## Calculated maximum atomic spin moment and maximum gap near the Fermi level for point defects in crystals that contain silicon

The numbers below are calculated, not measured: maximum atomic spin moment and maximum gap near the Fermi level for 8 point defects in crystals that contain silicon, obtained with r2SCAN in VASP. The crystal structures were relaxed beforehand with PBEsol, not with the method used for these values.

```
crystal    crystal structure                                      defect  max. spin moment of an atom (μB)  max. gap near the Fermi level (eV)
HfSi5N8                  I-4  N vacancy (next to 3 Si), cell of 27 atoms                               0.2                               1.198
Si4GeSnN8                 Pm  Si vacancy (site 1 of 4), cell of 27 atoms                               0.8                               1.406
Si2SnO6                   C2                Sn vacancy, cell of 35 atoms                               0.7                               1.940
Si3N4                  I-43d                   C-doped, cell of 28 atoms                               0.4                               2.414
Y2Si2O7                 C2/m                  Bi-doped, cell of 33 atoms                               0.3                               3.043
SiGeO4                P2_1/c                Si vacancy, cell of 35 atoms                               0.5                               3.373
SiO2                      P1                   N-doped, cell of 24 atoms                               0.6                               3.570
MgSiN2                 I-42d         Mg-on-Si antisite, cell of 32 atoms                               0.3                               3.754
```

Maximum atomic spin moment and maximum gap near the Fermi level don't seem to be connected in any obvious way here. Of all the entries, the N vacancy in HfSi5N8 has the smallest maximum gap near the Fermi level (1.198 eV), while the Mg-on-Si antisite in MgSiN2 has the largest (3.754 eV).